# The band gap, density and volume per atom of crystals that contain chlorine

Using CP2K 2026.2 at the PBE+D3(BJ) level, we calculated the band gap, density and volume per atom of 12 crystals that contain chlorine. The table summarizes the results. The column of mean atomic mass is derived from the formula alone.

```
crystal         structure  band gap (eV)  density (g/cm³)  volume per atom (Å³)  mean atomic mass (u)
Ca2CuCl2O2         I4/mmm           0.00             3.67                  15.9                  35.2
AlCuCl4              P2/m           1.66             3.11                  20.7                  38.7
Ag2BrCl            P4/mmm           0.55             6.15                  22.3                  82.8
Ba2SrPbI2Cl2F4         Pm           3.85             5.30                  25.3                  80.8
BiSCl                Pnma           1.70             6.01                  25.5                  92.2
KNaCl2               R-3m           5.10             2.11                  26.1                  33.2
Ba2Cl3F            Pmc2_1           5.28             4.14                  26.8                  66.7
RbK3Cl2F2              Pm           5.06             2.30                  28.1                  39.0
SrCl2            fluorite           5.21             3.07                  28.5                  52.8
RbSrCl3              Cmcm           5.26             2.91                  31.9                  55.9
BaCl2           CdI2 type           4.73             3.28                  35.2                  69.4
BaICl              P4/nmm           4.00             4.63                  35.8                  99.9
```

A larger band gap mostly goes with a larger volume per atom. The trend does not hold for Ba2Cl3F and BaICl. Although the band gap of Ba2Cl3F is larger (5.28 eV versus 4.00 eV), its volume per atom, 26.8 Å³, is smaller than that of BaICl, 35.8 Å³. With 35.8 Å³, BaICl shows the largest volume per atom. Ca2CuCl2O2 shows the smallest, with 15.9 Å³.